# Gap between filled and empty levels and substitution energy of nitrogen-doped crystals that contain oxygen

Using the unnamed code and PBE, the gap between filled and empty levels and substitution energy were calculated for 10 nitrogen-doped crystals that contain oxygen. The results are tabulated below.

```
crystal      crystal structure                     defect  gap between filled and empty levels (eV)  substitution energy (eV)
Ca4P2O                  I4/mmm  N-doped, cell of 35 atoms                                     0.000                      4.89
SiO2                    P6_322  N-doped, cell of 36 atoms                                     0.000                      5.40
MgZnCd2S2O2               Amm2  N-doped, cell of 32 atoms                                     0.000                      4.05
Sr2ZrHfO6                 I4/m  N-doped, cell of 30 atoms                                     0.000                      5.55
Zr2TeSO2                  P2_1  N-doped, cell of 24 atoms                                     0.000                      1.96
MgZnO2                      Cm  N-doped, cell of 32 atoms                                     0.217                      5.61
SrAg4PbO4                   C2  N-doped, cell of 30 atoms                                     0.330                      3.96
In2PO5                     P-1  N-doped, cell of 32 atoms                                     0.370                      4.33
YTaO4                     P2/c  N-doped, cell of 24 atoms                                     0.770                      5.20
LaYGeO5                     Pc  N-doped, cell of 32 atoms                                     1.091                      4.83
```

In this set of crystals, the substitution energy shows no clear dependence on the gap between filled and empty levels.

The defects are neutral, and their energies refer to atoms exchanged with the pure elements.